**Calculated surface energy, mean nearest-neighbour distance, work function and density of states near the Fermi level of films with (0001) faces**

Calculations with LDA in VASP gave the surface energy, mean nearest-neighbour distance, work function and density of states near the Fermi level of the 15 films with (0001) faces shown below.

| crystal | crystal structure | film | surface energy (J/m²) | mean nearest-neighbour distance (Å) | work function (eV) | DOS within 0.2 eV of the Fermi level (states/eV per atom) |
|---|---|---|---|---|---|---|
| Ni(0001) | hcp | 8.0 Å | 2.4 | 2.41 | 5.5 | 1.979 |
| La3Sc(0001) | P6_3/mmc | 5.7 Å | 0.9 | 3.25 | 3.6 | 1.722 |
| Ti(0001) | hcp | 11.5 Å | 2.2 | 2.71 | 4.7 | 1.365 |
| Ni3Sn(0001) | P6_3/mmc | 4.2 Å | 1.8 | 2.45 | 4.9 | 1.354 |
| Mn3Ga(0001) | P6_3/mmc | 8.1 Å | 2.1 | 2.35 | 5.1 | 1.296 |
| Fe3Ge(0001) | P6_3/mmc | 8.1 Å | 2.1 | 2.43 | 5.1 | 1.249 |
| Ti3AgS3(0001) | P6_3/mmc | 11.2 Å | 0.9 | 2.38 | 4.4 | 1.008 |
| Hf(0001) | P6/mmm | 16.2 Å | 1.9 | 2.84 | 3.5 | 0.768 |
| AlCoW(0001) | P3_112 | 6.4 Å | 2.1 | 2.43 | 4.8 | 0.613 |
| In3Ni2(0001) | P-3m1 | 5.2 Å | 1.2 | 2.63 | 4.6 | 0.581 |
| Pb(0001) | hcp | 17.5 Å | 0.4 | 3.39 | 4.1 | 0.494 |
| Ge(0001) | hcp | 10.0 Å | 0.6 | 2.84 | 4.5 | 0.479 |
| LiHg3(0001) | P6_3/mmc | 4.7 Å | 0.6 | 3.02 | 4.2 | 0.418 |
| Mg3Sn(0001) | P6_3/mmc | 12.8 Å | 0.6 | 3.06 | 3.8 | 0.405 |
| Al3Ni2(0001) | P-3m1 | 19.7 Å | 1.9 | 2.39 | 4.4 | 0.249 |

Pb(0001) shows the largest mean nearest-neighbour distance of the set, 3.39 Å, and Mn3Ga(0001) the smallest, 2.35 Å. Where the work function is larger, the mean nearest-neighbour distance is mostly smaller. An exception is Ni3Sn(0001). With a larger work function than Ti3AgS3(0001) (4.9 eV and 4.4 eV), it has the larger mean nearest-neighbour distance (2.45 Å and 2.38 Å).